For 9 films that contain oxygen, the table gives the electron affinity and mean nearest-neighbour distance. These are calculated values, obtained with r2SCAN in VASP 6.6.1.

```json
[
  {"crystal": "V2O5(010)", "crystal structure": "Pmmn", "film": "11.6 Å", "electron affinity (eV)": 5.468, "mean nearest-neighbour distance (Å)": 1.70},
  {"crystal": "ZrSiO4(110)", "crystal structure": "I4_1/amd", "film": "7.0 Å", "electron affinity (eV)": 3.475, "mean nearest-neighbour distance (Å)": 1.72},
  {"crystal": "ZnSiO3(11-20)", "crystal structure": "R3m", "film": "7.8 Å", "electron affinity (eV)": 3.898, "mean nearest-neighbour distance (Å)": 1.74},
  {"crystal": "TaAlO4(100)", "crystal structure": "C2/m", "film": "11.6 Å", "electron affinity (eV)": 3.480, "mean nearest-neighbour distance (Å)": 1.86},
  {"crystal": "Mg2Ge3O8(100)", "crystal structure": "C2/m", "film": "4.9 Å", "electron affinity (eV)": 1.544, "mean nearest-neighbour distance (Å)": 1.88},
  {"crystal": "Ta2CoO6(001)", "crystal structure": "P4_2/mnm", "film": "9.0 Å", "electron affinity (eV)": 5.025, "mean nearest-neighbour distance (Å)": 1.88},
  {"crystal": "Al2CO(11-20)", "crystal structure": "P-6m2", "film": "3.5 Å", "electron affinity (eV)": 3.128, "mean nearest-neighbour distance (Å)": 1.89},
  {"crystal": "MgO(001)", "crystal structure": "–", "film": "8 Å, Mg at the surface", "electron affinity (eV)": 1.197, "mean nearest-neighbour distance (Å)": 2.09},
  {"crystal": "ThSO(100)", "crystal structure": "P4/nmm", "film": "3.9 Å", "electron affinity (eV)": 3.055, "mean nearest-neighbour distance (Å)": 2.47}
]
```

In this table, ThSO(100) has the largest mean nearest-neighbour distance, at 2.47 Å, and V2O5(010) the smallest, at 1.70 Å. As a rule, the electron affinity is smaller where the mean nearest-neighbour distance is larger, with some exceptions.

Compare Ta2CoO6(001) and ZrSiO4(110). The mean nearest-neighbour distance is larger for Ta2CoO6(001) (1.88 Å against 1.72 Å), but the electron affinity of Ta2CoO6(001) is larger (5.025 eV against 3.475 eV), contrary to the trend. A similar mean nearest-neighbour distance does not mean a similar electron affinity. For V2O5(010) and ZrSiO4(110) the mean nearest-neighbour distance is 1.70 Å and 1.72 Å, but the electron affinity is 5.468 eV and 3.475 eV.